For 9 crystals with the rock-salt structure, the minimum direct gaps below were calculated with PBE in Elk. The structures had been relaxed beforehand with a different method, r2SCAN. Only the mean atomic mass is taken from the formula. The calculations do not supply it.

```
crystal	minimum direct gap (eV)	mean atomic mass (u)
GeTe	0.3	100
NaBr	4.2	51
SrTe	2.5	108
NaCl	5.2	29
AgBr	2.5	94
CaO	4.0	28
SrS	3.0	60
NaI	3.7	75
LiBr	5.0	43
```

As a tendency, the mean atomic mass is lower where the minimum direct gap is larger. Compare LiBr and CaO: LiBr has the larger minimum direct gap (5.0 eV, 4.0 eV), but the higher mean atomic mass (43 u, 28 u). Those that contain sodium, 3 in all, average 4.4 eV in minimum direct gap. The remaining crystals average 2.9 eV. At 5.2 eV, the minimum direct gap of NaCl is the largest. At 0.3 eV, that of GeTe is the smallest.